# Calculated band gap and effective hole mass for crystals that contain sulfur

Below, the band gap and effective hole mass are listed for 8 crystals that contain sulfur. These values were obtained from calculations with PBE+D3 in SIESTA 5.4.2. Before these calculations, the structures were relaxed with PBEsol.

| crystal | structure | band gap (eV) | hole mass (mₑ) |
|---|---|---|---|
| NaBS2 | P2_1/c | 2.05 | 0.756 |
| Zn5SeS4 | R3m | 1.97 | 0.423 |
| ZnHgSnS4 | I-4 | 1.51 | 0.388 |
| MgZn3HgS5 | R3m | 1.21 | 0.502 |
| Mg2Cd2HgS5 | R3m | 1.17 | 0.396 |
| MgCd4Se4S | Imm2 | 1.10 | 0.285 |
| Zn4TeSeS2 | P3m1 | 0.68 | 0.301 |
| MgZnHg2S4 | P3m1 | 0.47 | 0.331 |

The largest band gap in the table is found for NaBS2 (2.05 eV), and the smallest for MgZnHg2S4 (0.47 eV). The effective hole mass and the band gap broadly rise together: the crystals with a larger effective hole mass mostly have a larger band gap. An exception is seen with MgZnHg2S4 and MgCd4Se4S: MgZnHg2S4 has the larger effective hole mass (0.331 mₑ against 0.285 mₑ), yet its band gap (0.47 eV) is smaller than that of MgCd4Se4S (1.10 eV). The 4 crystals that contain magnesium have a mean band gap of 0.99 eV, and the others one of 1.55 eV. It should be borne in mind that PBE+D3 usually gives band gaps smaller than those measured.